PET-OMat-S calculations in UPET give the density, elastic constant C11, elastic constant C33 and longitudinal speed of sound shown below for 13 crystals of space group P4mm.

| crystal | density (g/cm³) | C11 (GPa) | C33 (GPa) | longitudinal speed of sound (km/s) |
|---|---|---|---|---|
| Nb2CrWN2 | 10.33 | 469.1 | 472.2 | 6.76 |
| AlGaIrRu | 11.74 | 351.1 | 351.0 | 5.45 |
| Al4CoRh2Ru | 7.52 | 311.1 | 330.5 | 6.61 |
| TiGaNiRu | 8.42 | 269.6 | 301.5 | 5.76 |
| Al3CuPtRh3 | 9.89 | 251.6 | 276.1 | 5.45 |
| AlGaCu2Rh2Ru2 | 9.79 | 239.4 | 234.9 | 5.40 |
| Ti2TaWN2 | 10.79 | 371.7 | 228.7 | 5.55 |
| Hf2TaWN2 | 14.61 | 361.4 | 219.6 | 4.56 |
| Fe7CoNi5Pt | 9.72 | 292.9 | 215.0 | 5.10 |
| Al3CoPtIr | 10.90 | 264.2 | 199.7 | 4.95 |
| Co2NiCu4Pt | 10.80 | 286.0 | 191.6 | 4.92 |
| Cu3Se2 | 6.80 | 112.1 | 111.0 | 3.78 |
| Zr2TaWN2 | 10.82 | 305.6 | 108.1 | 4.41 |

Of all entries, Nb2CrWN2 has the highest longitudinal speed of sound, at 6.76 km/s, and Cu3Se2 the lowest, at 3.78 km/s. Crystals whose elastic constant C33 is higher tend to have a higher longitudinal speed of sound as well.

One case against the tendency is AlGaIrRu versus TiGaNiRu: elastic constant C33 351.0 GPa against 301.5 GPa, but longitudinal speed of sound 5.45 km/s against 5.76 km/s, so the longitudinal speed of sound of AlGaIrRu is lower. Down the group, the longitudinal speed of sound shows no steady trend: Ti2TaWN2 5.55 km/s, Zr2TaWN2 4.41 km/s, Hf2TaWN2 4.56 km/s. The 4 crystals that contain ruthenium have a mean longitudinal speed of sound of 5.80 km/s, the others one of 5.05 km/s.